Birefringence, shear modulus and Debye temperature across crystals of space group P-3m1

We collect here the birefringence, shear modulus and Debye temperature of 14 crystals of space group P-3m1. PBEsol calculations in VASP provide every value. Calculations of this kind do not show whether all of these crystals can be made, and some of them exist only on paper.

```
crystal     birefringence, extraordinary less ordinary index  shear modulus (GPa)  elastic Debye temperature (K)
LuScAl2O6                                             -0.069                 98.8                         626.30
Cs3P2Cl9                                              -0.063                  8.0                         170.17
YScAl2O6                                              -0.059                 94.4                         700.94
BaNa2S2                                               -0.057                 21.2                         290.13
LaScAl2O6                                             -0.048                 69.9                         564.93
Y2SO2                                                 -0.022                 69.8                         490.25
KTlBr2                                                -0.021                  7.0                         123.40
Ba3HfSn2O9                                            -0.002                 99.0                         492.43
AlIn2F9                                                0.000                 42.9                         448.67
Cs3BrCl2                                               0.000                  9.9                         152.79
Mg4ZnCdO6                                              0.002                 89.0                         640.17
Sr2CaSe3                                               0.003                 30.5                         284.56
Mg2GeO4                                                0.068                 63.8                         594.97
Hf2CN4                                                 0.385                 33.3                         293.66
```

YScAl2O6 has the highest Debye temperature in the table, 700.94 K, and KTlBr2 the lowest, 123.40 K. The shear modulus and the Debye temperature mostly rise together in this table. Ba3HfSn2O9 and Mg4ZnCdO6 run against this trend: Ba3HfSn2O9 has the higher shear modulus (99.0 GPa against 89.0 GPa), yet its Debye temperature is lower, 492.43 K against 640.17 K. A mean Debye temperature of 587.14 K characterizes the 7 crystals that contain oxygen, while the remaining crystals average 251.91 K.